Below are 8 crystals of space group Pmma, each with its lattice parameter c, density, lattice parameter b and mean nearest-neighbour distance as calculated with LAK in VASP 6.6.1.

\begin{tabular}{lrrrr}
\hline
crystal & c (Å) & density (g/cm³) & b (Å) & mean nearest-neighbour distance (Å) \\
\hline
VPt & 4.8225 & 14.18 & 2.7041 & 2.686 \\
PtW & 5.0012 & 20.27 & 2.7543 & 2.754 \\
LaZrNO2 & 6.1066 & 6.18 & 4.0218 & 2.172 \\
SiC & 4.7539 & 3.13 & 3.3919 & 1.767 \\
SiSn & 6.1664 & 4.34 & 4.3137 & 2.553 \\
LaTiNO2 & 5.7279 & 6.10 & 3.8979 & 2.104 \\
PtMo & 5.0172 & 15.44 & 2.7572 & 2.757 \\
LaHfNO2 & 6.0019 & 8.41 & 4.0030 & 2.167 \\
\hline
\end{tabular}

Of all entries, SiSn reaches the largest lattice parameter c (6.1664 Å), while SiC shows the smallest (4.7539 Å). Ranking the crystals by lattice parameter b and by lattice parameter c gives broadly similar orders, with a larger lattice parameter b usually meaning a larger lattice parameter c.

SiC departs from this tendency: its lattice parameter b is larger than that of PtW (3.3919 Å against 2.7543 Å), yet its lattice parameter c is smaller (4.7539 Å against 5.0012 Å). The 3 crystals that contain platinum have a mean lattice parameter c of 4.9470 Å, the others a mean of 5.7513 Å. Replacing one element by the next heavier one in its group gives no steady trend in the lattice parameter c: LaTiNO2 5.7279 Å, LaZrNO2 6.1066 Å, LaHfNO2 6.0019 Å. These results do not establish that every crystal listed can be synthesised. Some are known only as calculated structures.